This table holds refractive index, minimum optical phonon frequency and static permittivity for 6 crystals of space group I4/mmm, each obtained from r2SCAN calculations run in the unnamed code.

```
crystal,long-wavelength refractive index,min. optical phonon at Γ (cm⁻¹),static relative permittivity
K2Na3Br5,1.61,29.15,8.1
K2Na3F5,1.37,57.35,10.6
PaNa3F8,1.48,59.85,6.1
Cd2SiO4,2.10,101.60,22.9
K2MgH4,1.72,114.04,7.2
Zr2N2O,2.30,168.22,14.1
```

A higher refractive index tends to go with a higher minimum optical phonon frequency in this set. The trend breaks for K2Na3Br5 and K2Na3F5. Although the refractive index of K2Na3Br5 is higher, at 1.61 against 1.37, its minimum optical phonon frequency of 29.15 cm⁻¹ is lower than the 57.35 cm⁻¹ of K2Na3F5. Of all entries, Zr2N2O reaches the highest minimum optical phonon frequency (168.22 cm⁻¹), while K2Na3Br5 has the lowest (29.15 cm⁻¹). Mean minimum optical phonon frequency: 48.78 cm⁻¹ for the 3 entries that contain sodium, 127.95 cm⁻¹ for the rest.